### Calculated change in volume per atom and distance to the site's neighbours for point defects in crystals that contain aluminium

The table below lists the change in volume per atom and distance to the site's neighbours of 6 point defects in crystals that contain aluminium, all calculated with OFR2 in VASP 6.6.1.

| crystal | crystal structure | defect | change in volume (%) | mean distance to neighbours (Å) |
|---|---|---|---|---|
| Al4In4Sb3As5 | Cm | 25% Si | -0.544 | 2.4674 |
| Nb2Al3Cu | P6_3/mmc | 25% Pd | 0.872 | 2.5080 |
| AlBiO3 | R3c | Ga-doped, cell of 40 atoms | 1.073 | 1.9807 |
| AlNi | CsCl type | 12.5% Cr | 1.345 | 2.5007 |
| Al2Cu | I4/mcm | 25% Ir | 2.510 | 2.5429 |
| AlB2 | P6/mmm | Sn-doped, cell of 24 atoms | 6.564 | 2.5493 |

- The change in volume per atom is largest for Sn-doped AlB2 (6.564 %) and smallest for Al4In4Sb3As5 with 25% Si (-0.544 %).
- Change in volume per atom and distance to the site's neighbours broadly go together here: a larger change in volume per atom usually comes with a larger distance to the site's neighbours.
- Ga-doped AlBiO3 goes against this: its change in volume per atom is larger than that of Al4In4Sb3As5 with 25% Si (1.073 % against -0.544 %), yet its distance to the site's neighbours is smaller (1.9807 Å against 2.4674 Å).